Maximum gap near the Fermi level and outward shift of the neighbours for point defects in crystals that contain selenium

For a first look at point defects in crystals that contain selenium, the table shows the maximum gap near the Fermi level and outward shift of the neighbours of 12 of them, as calculated with PBE+D3(BJ) in GPAW.

| crystal | crystal structure | defect | max. gap near the Fermi level (eV) | mean outward shift of neighbours (Å) |
|---|---|---|---|---|
| Ga4In4Se5S3 | Pm | Se-on-S antisite (next to 1 Ga and 2 In), cell of 32 atoms | 0.645 | 0.03 |
| Sn2Se3S | C2/m | S-on-Se antisite (site 2 of 3), cell of 24 atoms | 0.583 | -0.02 |
| Ga3InSe2S2 | P3m1 | Ga-on-In antisite, cell of 32 atoms | 0.971 | -0.13 |
| WMoSe2S2 | P3m1 | W-on-Mo antisite, cell of 24 atoms | 0.725 | 0.00 |
| Sn3Se5S | P3m1 | S vacancy, cell of 35 atoms | 0.367 | 0.04 |
| MoSeS | P-6m2 | S-on-Se antisite, cell of 24 atoms | 0.653 | -0.02 |
| Ga2In2SeS3 | P3m1 | Ga-on-In antisite (next to 1 In and 3 Se), +1.5% biaxial strain in the (0001) plane, cell of 32 atoms | 0.597 | -0.13 |
| Ga8Te3Se3S2 | P3m1 | Se vacancy (site 2 of 3), cell of 47 atoms | 0.216 | -0.33 |
| Mo2TeSeS2 | P3m1 | Te-on-Mo antisite (next to 6 S), cell of 24 atoms | 0.310 | 0.13 |
| Ga4TeSe3 | P3m1 | Ga vacancy (site 1 of 4), cell of 31 atoms | 0.542 | -0.51 |
| WMoSe4 | Pmma | Se vacancy (next to 1 Mo and 2 W), cell of 23 atoms | 0.463 | -0.07 |
| Ga4Se3S | P3m1 | Se vacancy (site 3 of 3), cell of 31 atoms | 0.357 | -0.22 |

The outward shift of the neighbours runs from -0.51 Å for the Ga vacancy in Ga4TeSe3 up to 0.13 Å for the Te-on-Mo antisite in Mo2TeSeS2. For this set of crystals, there is no clear link between the outward shift of the neighbours and the maximum gap near the Fermi level.